## Computed gap between filled and empty levels and defect formation energy for point defects in crystals that contain oxygen

For 7 point defects in crystals that contain oxygen, the gap between filled and empty levels and defect formation energy were obtained from PBEsol calculations in Quantum ESPRESSO and are collected in the following table.

```
crystal     crystal structure                                                                               defect  gap between filled and empty levels (eV)  defect formation energy (eV)
Sr5CdO6                  Pmmm                                                    Li interstitial, cell of 25 atoms                                     0.000                         0.853
Mg4SiGeO8                P3m1                                            O vacancy (site 3 of 4), cell of 27 atoms                                     3.260                         4.076
MgZn2Cd3O6               P3m1                                                  Cd-on-Mg antisite, cell of 48 atoms                                     0.000                         3.250
La2O3                   P-3m1  O vacancy (6-fold site), +1.5% biaxial strain in the (0001) plane, cell of 29 atoms                                     0.276                         0.489
Li3TaO4                 I-43m                                  O vacancy (next to 3 Li and 3 Ta), cell of 31 atoms                                     1.605                         5.970
MnGeO3                    R-3                                                         Ge vacancy, cell of 39 atoms                                     0.426                         1.934
MgGa4CdO8               F-43m                                  O vacancy (next to 3 Ga and 1 Mg), cell of 27 atoms                                     0.904                         5.425
```

A larger gap between filled and empty levels is generally accompanied by a higher defect formation energy, although the trend is not strict. Contrary to this tendency, the O vacancy in La2O3 has a larger gap between filled and empty levels than the Cd-on-Mg antisite in MgZn2Cd3O6 (0.276 eV against 0.000 eV), while its defect formation energy is lower (0.489 eV against 3.250 eV). For the 3 crystals that contain cadmium, the gap between filled and empty levels averages 0.301 eV, against 1.392 eV for all other entries.

Only neutral defects are treated here. Their energies are referenced to the pure elements, with which atoms are exchanged.